Summary of mean nearest-neighbour distance, density of states near the Fermi level and surface energy for films that contain strontium

The table lists the mean nearest-neighbour distance, density of states near the Fermi level and surface energy of 13 films that contain strontium, calculated with PBEsol in VASP.

| crystal | crystal structure | film | mean nearest-neighbour distance (Å) | DOS within 0.2 eV of the Fermi level (states/eV per atom) | surface energy (J/m²) |
|---|---|---|---|---|---|
| SrHfRu4Si4(010) | C2/m | 8.3 Å | 2.46 | 0.7 | 2.2 |
| SrNi2Ge2(100) | I4/mmm | 8.3 Å | 2.46 | 0.6 | 1.2 |
| SrMn2P2(11-20) | P-3m1 | 3.8 Å | 2.37 | 0.7 | 1.2 |
| SrIn2(10-10) | P6_3/mmc | 8.7 Å | 3.18 | 0.9 | 1.1 |
| SrNiO2(001) | Cmcm | 3.7 Å | 1.97 | 0.7 | 1.0 |
| SrAlSi(11-20) | P-6m2 | 8.5 Å | 2.72 | 0.5 | 1.0 |
| SrAl4(100) | I4/mmm | 6.6 Å | 2.80 | 0.5 | 1.0 |
| SrPdPtAs2(110) | P4/nmm | 6.6 Å | 2.60 | 0.7 | 0.9 |
| Sr2CdPt2(100) | Immm | 4.5 Å | 2.79 | 0.4 | 0.8 |
| SrCu2As2(101) | I4/mmm | 11.6 Å | 2.54 | 0.4 | 0.8 |
| SrCd(110) | CsCl type | 8.4 Å | 3.38 | 1.0 | 0.6 |
| Sr5Mg(10-10) | R32 | 8.1 Å | 3.61 | 1.2 | 0.4 |
| SrPb(010) | Cmcm | 12.2 Å | 3.28 | 0.4 | 0.4 |

On the whole, the mean nearest-neighbour distance fell as the surface energy rose, though not in every case. One exception was SrIn2(10-10): its surface energy was higher than that of SrCu2As2(101) (1.1 J/m² against 0.8 J/m²), yet its mean nearest-neighbour distance was larger (3.18 Å against 2.54 Å). A further exception appeared when SrHfRu4Si4(010) was compared with SrNiO2(001). Despite the higher surface energy of SrHfRu4Si4(010) (2.2 J/m², against 1.0 J/m² for SrNiO2(001)), the mean nearest-neighbour distance of SrHfRu4Si4(010) came out larger: 2.46 Å for SrHfRu4Si4(010) and 1.97 Å for SrNiO2(001). The mean nearest-neighbour distance ranged from 1.97 Å for SrNiO2(001) to 3.61 Å for Sr5Mg(10-10).